Crystals of two elements: Grüneisen parameter and basal-plane Drude plasma energy

The table below lists the Grüneisen parameter and basal-plane Drude plasma energy of 15 crystals of two elements, calculated with PBEsol in VASP.

```
crystal	structure	Grüneisen parameter at 300 K	basal-plane Drude plasma energy (eV)
NbGa3	I4/mmm	1.8	2.222
RhSn	NiAs type	1.3	6.904
InPd3	I4/mmm	2.4	5.335
NiRu	P4/mmm	2.2	7.721
NbRh	P4/mmm	2.3	7.678
TaSi2	I4/mmm	1.6	5.998
TaMo2	I4/mmm	1.5	7.407
CaPd5	P6/mmm	1.8	4.682
NiS	NiAs type	2.2	4.041
AlAg	WC type	2.4	6.728
Ag2F	CdI2 type	2.6	5.468
TaGa3	I4/mmm	1.9	2.628
AlNi	P4/mmm	1.9	7.291
TiGa3	I4/mmm	1.8	4.808
VB2	P6/mmm	1.5	5.852
```

The basal-plane Drude plasma energy ranges from 2.222 eV for NbGa3 to 7.721 eV for NiRu. In this set of crystals, the Grüneisen parameter and the basal-plane Drude plasma energy do not appear to be related in any clear way. A mean basal-plane Drude plasma energy of 3.219 eV is found for the 3 crystals that contain gallium, compared with 6.259 eV for the remainder.